The table lists the maximum zone-centre phonon frequency without LO shift, bulk modulus and shear modulus of 13 crystals that contain tungsten, calculated with PET-MAD-S 1.6 in UPET. The formula alone fixes the mean atomic mass, so it is not a calculated result.

```
crystal	max. phonon at Γ, no LO shift (cm⁻¹)	mean atomic mass (u)	bulk modulus (GPa)	shear modulus (GPa)
AlWN2 (P6_3/mmc)	722	60	321.1	189
HfW2MoN4 (P3m1)	585	87	313.8	185
WMoSi4 (Cmmm)	438	65	197.3	176
W2MoSi5Ge (Cm)	422	75	192.0	165
WSiGe2O8 (Immm)	856	40	247.3	141
HfW3Si6Ge2 (Cm)	389	87	171.4	140
WMo2Si6 (C222)	417	60	186.8	139
TaWMo3P5 (P3m1)	434	81	200.6	126
TaWMoP3 (Cm)	396	92	202.1	118
NbW3 (Ama2)	278	161	217.9	105
TaWMo2C4 (P-6m2)	738	76	262.3	75
ZrWS2 (Pmm2)	390	85	166.4	70
TaNb2W (Heusler)	185	138	149.2	42
```

The bulk modulus ranges from 149.2 GPa for TaNb2W to 321.1 GPa for AlWN2. The table shows a tendency for the maximum zone-centre phonon frequency without LO shift to increase with the bulk modulus. NbW3 breaks the pattern relative to W2MoSi5Ge. Its bulk modulus is higher (217.9 GPa against 192.0 GPa), and still its maximum zone-centre phonon frequency without LO shift is lower (278 cm⁻¹ against 422 cm⁻¹).